For 21 films with (010) faces, the ionisation energy and electron affinity were calculated with r2SCAN, using the unnamed code, and the results are collected in the following table.

```
crystal          crystal structure                    film  ionisation energy (eV)  electron affinity (eV)
CaF2(010)                     Pnma                   3.6 Å                   9.694                     1.2
Zr3HfO8(010)                  Immm                   6.9 Å                   7.659                     3.3
ZrO2(010)                        –  10 Å, O at the surface                   7.315                     3.6
Zr2SO3(010)                      –  10 Å, S at the surface                   7.247                     4.7
Si2N2O(010)                 Cmc2_1                  11.0 Å                   6.787                     3.1
CdSiN2(010)                 Pna2_1                  13.3 Å                   5.722                     3.9
MgCd4Te4S(010)                  Cm                   6.9 Å                   5.707                     3.6
Al2Ga2AsP3(010)                 Cm                   9.8 Å                   5.664                     4.4
AlBN2(010)                  Pmc2_1                  10.1 Å                   5.395                     2.8
RuAs2(010)                    Pnnm                  12.3 Å                   5.258                     4.8
Ga2HgSe2(010)                    –  9 Å, Se at the surface                   5.146                     4.1
In3Sb2As(010)                 Imm2                  13.8 Å                   4.809                     4.2
ScAlN2(010)                 Pna2_1                  13.7 Å                   4.764                     1.7
FeAsSe(010)                 P2_1/c                  11.6 Å                   4.755                     4.7
Ge2BiSbTe5(010)                 Cm                  12.1 Å                   4.726                     4.0
CaO2(010)                     C2/c                   7.1 Å                   4.377                     1.2
BaH2(010)                     Pnma                   6.2 Å                   3.913                     0.6
La5As4P(010)                  Immm                  12.2 Å                   3.807                     3.7
Sc4AlN5(010)                  Immm                   4.4 Å                   3.647                     2.4
Na6ZnSn2(010)                 C2/m                  11.0 Å                   3.153                     3.0
Ba2ZnAsN(010)               P2_1/m                   6.2 Å                   3.034                     2.5
```

The ionisation energy and the electron affinity appear to vary independently of each other in this set. The electron affinity ranges from 0.6 eV for BaH2(010) to 4.8 eV for RuAs2(010).